### Results for point defects in crystals that contain boron: maximum atomic spin moment and gap between filled and empty levels

This table holds the calculated maximum atomic spin moment and gap between filled and empty levels of 15 point defects in crystals that contain boron. The calculations were done in VASP 6.6.1 at the HSE06 level. The structures used here come from an earlier relaxation with PBEsol.

| crystal | crystal structure | defect | max. spin moment of an atom (μB) | gap between filled and empty levels (eV) |
|---|---|---|---|---|
| GaBAsP | R3m | P vacancy, −1.2% biaxial strain in the (0001) plane, cell of 27 atoms | 0.295 | 0.59 |
| GdB3O6 | C2/c | Y-doped, cell of 40 atoms | 6.848 | 7.49 |
| LaSc3B4O12 | R32 | 25% Ge | 0.350 | 2.06 |
| AlGaB3N5 | R3m | Sn-doped, cell of 40 atoms | 0.142 | 0.00 |
| K3Na3B2S6 | P-1 | B-on-S antisite (site 1 of 3), cell of 28 atoms | 0.196 | 1.65 |
| Al2BP3 | I-4m2 | P interstitial, cell of 31 atoms | 0.243 | 0.59 |
| BSb | – | Si-doped, sheet, cell of 32 atoms | 0.139 | 0.65 |
| B2SbAs | P-4m2 | As vacancy, cell of 31 atoms | 0.103 | 0.00 |
| B3SbAs2 | P3m1 | As vacancy (site 1 of 2), cell of 23 atoms | 0.329 | 1.57 |
| BP | Imm2 | P vacancy, −1.2% biaxial strain in the (110) plane, cell of 31 atoms | 0.192 | 0.00 |
| BN | wurtzite | Zn-doped, cell of 36 atoms | 0.156 | 0.00 |
| AgBC4N4 | P-43m | Al-doped, cell of 40 atoms | 0.583 | 2.65 |
| AlB3P4 | P-43m | P interstitial, cell of 33 atoms | 0.160 | 0.60 |
| FeBO3 | R-3c | B vacancy, cell of 39 atoms | 4.247 | 1.56 |
| Li3BS3 | Pnma | Ge-doped, cell of 28 atoms | 0.278 | 1.54 |

Looking at the maximum atomic spin moment column, the values range from 0.103 μB for the As vacancy in B2SbAs up to 6.848 μB for Y-doped GdB3O6. On the whole, a larger maximum atomic spin moment tends to come with a larger gap between filled and empty levels. The P vacancy in BP and Si-doped BSb go against this tendency. With a maximum atomic spin moment of 0.192 μB, the P vacancy in BP is above Si-doped BSb (0.139 μB), while the gap between filled and empty levels of the P vacancy in BP, 0.00 eV, is smaller than that of Si-doped BSb, 0.65 eV. Compare the P vacancy in GaBAsP with the B-on-S antisite in K3Na3B2S6 as well: with 0.295 μB against 0.196 μB, the P vacancy in GaBAsP has the larger maximum atomic spin moment, but with 0.59 eV against 1.65 eV, its gap between filled and empty levels is smaller. Among the entries, 3 crystals contain oxygen. Their maximum atomic spin moment averages 3.815 μB, and that of the other crystals 0.235 μB.